The table lists the band gap, effective hole mass, volume per atom and formation energy of 11 crystals that contain oxygen, calculated with PBE in VASP.

| crystal | band gap (eV) | hole mass (mₑ) | volume per atom (Å³) | formation energy (eV/atom) |
|---|---|---|---|---|
| LaYCr2O6 (P4/mmm) | 0.32 | 1.8 | 11.49 | −2.6307 |
| Li6AgBiO6 (R-3m) | 0.62 | 1.8 | 10.81 | −1.4928 |
| Ce3TiO8 (P4/mmm) | 1.29 | 1.1 | 12.57 | −3.1920 |
| Y2TaNbO8 (P-4m2) | 1.88 | 2.9 | 14.97 | −3.1728 |
| SiSbAsO7 (P6_3) | 2.11 | 3.0 | 14.38 | −1.4975 |
| KAs4IO6 (P6/mmm) | 2.34 | 1.1 | 19.95 | −1.3110 |
| AlGaBi2O6 (R-3) | 2.60 | 1.1 | 11.80 | −1.7561 |
| LiGaO2 (Pna2_1) | 3.19 | 1.2 | 11.18 | −2.0373 |
| NbBiO4 (Pmn2_1) | 3.30 | 1.4 | 17.96 | −2.0527 |
| Sc2AsPO8 (I-4m2) | 3.80 | 3.4 | 11.43 | −2.5623 |
| ZrHfSi2O8 (I-4) | 4.27 | 1.5 | 9.97 | −3.0936 |

The formation energy ranged from −3.1920 eV/atom for Ce3TiO8 to −1.3110 eV/atom for KAs4IO6. The values showed no evident connection between volume per atom and formation energy. For the crystals that contain bismuth, 3 in all, the mean formation energy came to −1.7672 eV/atom. The others averaged −2.4371 eV/atom. PBE usually gives band gaps below the measured ones. The calculations gave no answer on whether each of these crystals can be made. Some have been described only on paper.